We calculated the maximum gap near the Fermi level, maximum shift of a host atom and defect formation energy of 18 point defects in crystals that contain oxygen with PBEsol. The calculations were run in VASP, and the results are collected in the table below.

| crystal | crystal structure | defect | max. gap near the Fermi level (eV) | max. shift of a host atom (Å) | defect formation energy (eV) |
|---|---|---|---|---|---|
| MgZn2O3 | Cmc2_1 | O interstitial, cell of 25 atoms | 1.6 | 1.0 | 1.491 |
| ZrHfO4 | I4_1/a | O interstitial, cell of 25 atoms | 4.0 | 0.7 | 1.876 |
| ZrTiO4 | I4_1/a | O interstitial, cell of 25 atoms | 2.8 | 0.5 | 1.680 |
| Zn2GeSnO6 | R3 | Sn vacancy, cell of 39 atoms | 1.5 | 0.5 | 9.334 |
| Mg2ZnO3 | C2/m | O vacancy (site 2 of 4), cell of 23 atoms | 1.7 | 0.5 | 6.020 |
| NaGaO2 | R-3m | H interstitial, cell of 29 atoms | 3.0 | 0.3 | 2.649 |
| ZnAl2O4 | spinel | Li interstitial, cell of 29 atoms | 3.9 | 0.3 | 2.765 |
| Mg2Zn2CdO5 | R3m | O vacancy (site 2 of 5), cell of 29 atoms | 0.2 | 0.3 | 5.375 |
| MgZnO2 | Cm | O vacancy (site 3 of 6), cell of 35 atoms | 2.2 | 0.3 | 4.327 |
| AlInO3 | Cm | In-on-Al antisite (6-fold site), cell of 30 atoms | 1.9 | 0.2 | 3.684 |
| YNbO4 | P2/c | H interstitial, cell of 25 atoms | 3.3 | 0.2 | 1.607 |
| Na2LiSbO4 | P-6m2 | Li-on-Na antisite, −1% biaxial strain in the (0001) plane, cell of 32 atoms | 0.3 | 0.2 | -0.336 |
| MgZn2CdO4 | P3m1 | Zn-on-Cd antisite, cell of 32 atoms | 0.6 | 0.2 | -1.140 |
| CaCO3 | R-3c | Ca vacancy, cell of 39 atoms | 5.0 | 0.2 | 9.960 |
| Cu7AgO4 | C2/m | Cu vacancy (site 4 of 4), cell of 35 atoms | 0.5 | 0.1 | 0.743 |
| ScAl2InO6 | P-3m1 | O vacancy (site 1 of 3), cell of 29 atoms | 2.1 | 0.1 | 6.653 |
| WO3 | P4/nmm | O interstitial, cell of 33 atoms | 0.3 | 0.0 | 3.370 |
| Mg3Zn2O5 | R-3m | Zn-on-Mg antisite (site 1 of 2), cell of 40 atoms | 2.4 | 0.0 | 2.890 |

The maximum gap near the Fermi level ranges from 0.2 eV for the O vacancy in Mg2Zn2CdO5 to 5.0 eV for the Ca vacancy in CaCO3. No clear connection between the maximum gap near the Fermi level and the maximum shift of a host atom can be seen in these data. The defects are neutral, and their energies are for atoms exchanged with the pure elements.